Using VASP and r2SCAN, the maximum shift of a host atom and defect formation energy were calculated for 12 point defects in crystals that contain nickel. The results are tabulated below.

| crystal | crystal structure | defect | max. shift of a host atom (Å) | defect formation energy (eV) |
|---|---|---|---|---|
| ScNi2 | cubic Laves | Ni vacancy, cell of 23 atoms | 0.02 | 2.3 |
| Ni3Pb2S2 | R-3m | Pb vacancy (8-fold site), cell of 27 atoms | 0.05 | 1.7 |
| MgNi4O8 | R-3m | Ni vacancy (site 2 of 2), cell of 25 atoms | 0.06 | 5.9 |
| CoNiSi4 | R-3m | Si-on-Co antisite, cell of 24 atoms | 0.12 | 3.9 |
| NiAs | NiAs type | Ni vacancy, cell of 31 atoms | 0.13 | 0.8 |
| NaLaNi4Si2 | P-6m2 | Ni vacancy (site 2 of 2), cell of 31 atoms | 0.14 | 0.6 |
| ScNiSb | half-Heusler | Sc interstitial, cell of 25 atoms | 0.18 | 2.8 |
| NiSbS | P2_13 | S-on-Sb antisite, cell of 24 atoms | 0.23 | 0.6 |
| Al5Ni2 | P6_3/mmc | Al-on-Ni antisite (12-fold site), cell of 28 atoms | 0.24 | 2.8 |
| Ni3PtSi4 | R3 | Si-on-Pt antisite, cell of 32 atoms | 0.34 | 3.0 |
| Al5Ni | P2/m | Ni-on-Al antisite (next to 10 Al and 2 Ni), cell of 36 atoms | 0.42 | 0.0 |
| NiSi3P4 | I-42m | P interstitial, cell of 33 atoms | 0.88 | 3.3 |

The defect formation energies range from 0.0 eV for the Ni-on-Al antisite in Al5Ni to 5.9 eV for the Ni vacancy in MgNi4O8. No clear relation between the defect formation energy and the maximum shift of a host atom is apparent in this table. The defects are neutral, and their energies refer to atoms exchanged with the pure elements.